## Crystals that contain germanium: calculated Poisson's ratio, transverse speed of sound and volume per atom

Below are the Poisson's ratio, transverse speed of sound and volume per atom for 15 crystals that contain germanium. All values come from PET-OMat-S calculations that I ran in UPET 0.3.1.

\begin{tabular}{lrrrr}
\hline
crystal & structure & Poisson's ratio & transverse speed of sound (km/s) & volume per atom (Å³) \\
\hline
Si4GeSn & P-1 & 0.2283 & 3.60 & 23.08 \\
Si10GePb & Cm & 0.2374 & 3.69 & 22.03 \\
Pd2Ru2Si3Ge & Pm & 0.2893 & 3.25 & 14.66 \\
TlGeI3 & cubic perovskite & 0.2986 & 1.38 & 41.56 \\
Ni3IrSi3Ge & Pm & 0.3184 & 2.89 & 13.19 \\
Si5Ge6Sn & P3m1 & 0.2314 & 3.21 & 23.14 \\
V12Si2GeSn & Fm-3 & 0.3509 & 2.88 & 13.73 \\
NaLi3Ge8N12 & Cm & 0.2229 & 4.22 & 11.74 \\
GePbTeSe & P4/mmm & 0.2818 & 1.86 & 29.66 \\
Mg2SiGeN4 & Pc & 0.2512 & 5.01 & 11.46 \\
Fe4Co2SiGe & P-4m2 & 0.3134 & 3.38 & 11.37 \\
Ge3Sn3N8 & R3 & 0.3025 & 3.06 & 13.58 \\
CoMoSiGe & Pmm2 & 0.3781 & 2.44 & 13.32 \\
Li2GeTe3 & Imm2 & 0.3543 & 1.31 & 31.05 \\
Si14GePb & P-4m2 & 0.2281 & 4.00 & 21.59 \\
\hline
\end{tabular}

Of all entries, CoMoSiGe shows the highest Poisson's ratio (0.3781), while NaLi3Ge8N12 shows the lowest Poisson's ratio (0.2229). Transverse speed of sound and Poisson's ratio broadly move in opposite directions. Most crystals with a higher transverse speed of sound have a lower Poisson's ratio. I find that Fe4Co2SiGe and GePbTeSe break the tendency. Fe4Co2SiGe has the higher transverse speed of sound (3.38 km/s to 1.86 km/s), while its Poisson's ratio, 0.3134, is higher than that of GePbTeSe, 0.2818. Ni3IrSi3Ge and TlGeI3 do not follow the tendency either. With 2.89 km/s against 1.38 km/s, Ni3IrSi3Ge has the higher transverse speed of sound, but its Poisson's ratio is higher, at 0.3184 compared with 0.2986 for TlGeI3. Mean Poisson's ratio: 0.2491 for the 3 crystals that contain lead, 0.2949 for the others.